## Nitrogen-doped crystals that contain oxygen: calculated gap between filled and empty levels and change in volume per atom

Using PBEsol within the unnamed code, we calculated the gap between filled and empty levels and change in volume per atom of 8 nitrogen-doped crystals that contain oxygen. The results are collected in the table.

| crystal | crystal structure | defect | gap between filled and empty levels (eV) | change in volume (%) |
|---|---|---|---|---|
| Ba3SrTa2O9 | P6_3/m | N-doped, cell of 30 atoms | 0.4 | 0.3 |
| Cs2O | Pnnm | N-doped, cell of 24 atoms | 0.3 | 0.6 |
| SiO2 | P3_221 | N-doped, cell of 27 atoms | 0.7 | 0.7 |
| KNbO3 | Amm2 | N-doped, cell of 40 atoms | 0.1 | 0.5 |
| Zn2BiSbO6 | R-3 | N-doped, cell of 30 atoms | 0.0 | -1.4 |
| Ni2SiO4 | spinel | N-doped, cell of 28 atoms | 0.0 | -0.3 |
| Sc2O3 | C2/m | N-doped, cell of 30 atoms | 0.4 | 0.6 |
| WMoO6 | P4cc | N-doped, cell of 32 atoms | 0.0 | 0.5 |

With some exceptions, the crystals with a larger gap between filled and empty levels also show a larger change in volume per atom. A counterexample is given by N-doped Ba3SrTa2O9 and N-doped Cs2O. With a gap between filled and empty levels of 0.4 eV, N-doped Ba3SrTa2O9 exceeds N-doped Cs2O (0.3 eV) in this respect, but its change in volume per atom, 0.3 %, is smaller than the 0.6 % found for N-doped Cs2O.